Minimum direct gaps of crystals that contain aluminium

For 8 crystals that contain aluminium, we worked out the minimum direct gaps. The method was PBE, and the program was VASP. The table shows the values. The relaxation of the structures was done beforehand, with PBEsol. The mean atomic mass is not a calculated result. It follows from the formula.

\begin{tabular}{lrrr}
\hline
crystal & structure & mean atomic mass (u) & minimum direct gap (eV) \\
\hline
HfAl2PbO6 & R32 & 54 & 3.16 \\
LaLuAl2O6 & Imm2 & 46 & 4.48 \\
SrZrAl2O6 & R32 & 33 & 3.64 \\
AlIn2Sb2P & Imm2 & 89 & 0.17 \\
Al2O3 & C2/m & 20 & 4.83 \\
AlInSe3 & R-3 & 76 & 0.43 \\
AlGa2In3As3P3 & Cm & 69 & 0.25 \\
ScAl4InN6 & Cm & 29 & 2.98 \\
\hline
\end{tabular}

In most cases, a higher mean atomic mass goes with a smaller minimum direct gap. There may be exceptions. The trend does not hold for LaLuAl2O6 and ScAl4InN6. LaLuAl2O6 has a mean atomic mass of 46 u and ScAl4InN6 one of 29 u. Still, the minimum direct gap of LaLuAl2O6 is larger: 4.48 eV against 2.98 eV. Of all the crystals, Al2O3 has the largest minimum direct gap (4.83 eV). AlIn2Sb2P has the smallest minimum direct gap (0.17 eV). Of the crystals in the table, 4 contain indium. On average, their minimum direct gap is 0.96 eV. For the remaining ones it is 4.03 eV.